### Overview of substitution energy and maximum gap near the Fermi level in point defects in crystals that contain zirconium

This table collects calculated substitution energy and maximum gap near the Fermi level for 17 point defects in crystals that contain zirconium. The calculations used PBEsol and were carried out in VASP.

```
crystal     crystal structure                                                              defect  substitution energy (eV)  max. gap near the Fermi level (eV)
ZrTiO4                   C2/m                                          Sb-doped, cell of 36 atoms                     6.119                                 3.0
ZrO2                 P4_2/nmc                                          Mn-doped, cell of 24 atoms                     6.492                                 1.7
ZrTi3O8                    Cm                                          Cl-doped, cell of 36 atoms                     3.016                                 2.5
ZrHfGe2O8                 I-4                                          Al-doped, cell of 24 atoms                    -1.155                                 4.0
ZrCoSb           half-Heusler                                           S-doped, cell of 24 atoms                     1.037                                 1.0
BaZrO3                 I4/mcm                                          Cl-doped, cell of 30 atoms                     4.150                                 2.9
Zr3SiO8                  Cmmm                                          Sb-doped, cell of 24 atoms                     6.521                                 0.9
ZrSO                    P2_13                                           N-doped, cell of 24 atoms                     3.182                                 1.8
Zr3GeO8                 I-42m                                           S-doped, cell of 24 atoms                     4.811                                 2.6
Ba2ZrHfO6              P4/mmm                                          Na-doped, cell of 30 atoms                     4.845                                 3.4
Ba3ZrSn2O9             P4/mmm                                           H-doped, cell of 30 atoms                     4.051                                 1.8
K2ZrO3                   Pnma                                          Ba-doped, cell of 24 atoms                     0.158                                 3.5
ZrSn3S8                  R-3m                                          Se-doped, cell of 24 atoms                     0.140                                 0.5
ZrSe2                       –                                   Hf-doped, sheet, cell of 36 atoms                     0.113                                 0.7
Zr2HfGeO8                  Pm                                          Nb-doped, cell of 24 atoms                     3.110                                 3.6
ZrVF6                   Fm-3m                                          La-doped, cell of 32 atoms                    -0.805                                 1.0
ZrSiC2                 P6_3mc  Nb-doped, +1% biaxial strain in the (0001) plane, cell of 32 atoms                     0.471                                 0.8
```

Across the table, Al-doped ZrHfGe2O8 is at the top end of the maximum gap near the Fermi level range with 4.0 eV, and Se-doped ZrSn3S8 is at the bottom end with 0.5 eV. Knowing the maximum gap near the Fermi level of a crystal here says little about its substitution energy.

The defects are neutral, and their energies are for atoms exchanged with the pure elements.